What follows is a table of lattice parameter c, density and volume per atom for 7 crystals of space group P-4m2 that contain arsenic, computed with rSCAN in GPAW 26.7.0.

```json
[
  {"crystal": "In2SbAs", "c (Å)": 6.33, "density (g/cm³)": 5.58, "volume per atom (Å³)": 31.724},
  {"crystal": "In2AsP", "c (Å)": 5.99, "density (g/cm³)": 5.17, "volume per atom (Å³)": 26.923},
  {"crystal": "Al2SbAs", "c (Å)": 5.93, "density (g/cm³)": 4.00, "volume per atom (Å³)": 26.016},
  {"crystal": "Ga2SbAs", "c (Å)": 5.90, "density (g/cm³)": 5.41, "volume per atom (Å³)": 25.773},
  {"crystal": "GaAlAs2", "c (Å)": 5.67, "density (g/cm³)": 4.47, "volume per atom (Å³)": 22.904},
  {"crystal": "Ga2AsP", "c (Å)": 5.58, "density (g/cm³)": 4.70, "volume per atom (Å³)": 21.689},
  {"crystal": "Al2AsP", "c (Å)": 5.57, "density (g/cm³)": 3.07, "volume per atom (Å³)": 21.639}
]
```

Of the crystals in the table, In2SbAs has the highest density (5.58 g/cm³) and Al2AsP the lowest density (3.07 g/cm³). As a rough guide, the crystals whose density is higher are mostly also the ones whose lattice parameter c is larger. Compare Ga2AsP with Al2SbAs: the density is 4.70 g/cm³ for Ga2AsP and 4.00 g/cm³ for Al2SbAs, so Ga2AsP has the higher density. Even so, its lattice parameter c of 5.58 Å is smaller than the 5.93 Å of Al2SbAs.